# Comparison of net spin moments per atom across crystals that contain nickel

The values of net spin moments per atom shown here for 11 crystals that contain nickel come from r2SCAN calculations carried out in VASP. For the structures, we used geometries relaxed with PBE+U. The mean atomic mass was worked out from the formula of each crystal, not from the calculations.

| crystal | structure | mean atomic mass (u) | net moment per atom (μB) |
|---|---|---|---|
| MgTl2NiF7 | Imma | 57 | 0.000 |
| NiAuF3 | R-3 | 63 | 0.400 |
| MnNiAgF6 | P4_2nm | 37 | 0.668 |
| Y2NiO4 | Cmce | 43 | 0.000 |
| Li2ZnNiF7 | Ima2 | 25 | 0.000 |
| Mn9Ni3O16 | C2 | 33 | 0.107 |
| VNiMoO7 | P-1 | 32 | 0.300 |
| Na6Ni5Ag2O10 | Cm | 35 | 0.260 |
| NiAgW2O8 | C2/c | 55 | 0.160 |
| Ba3SrNi2O6 | Cc | 59 | 0.000 |
| NiCO3 | R-3c | 24 | 0.000 |

Of the crystals in the table, 3 contain silver. Their mean net spin moment per atom is 0.363 μB, while that of the others is 0.101 μB. There is no clear trend linking the net spin moment per atom to the mean atomic mass in this set.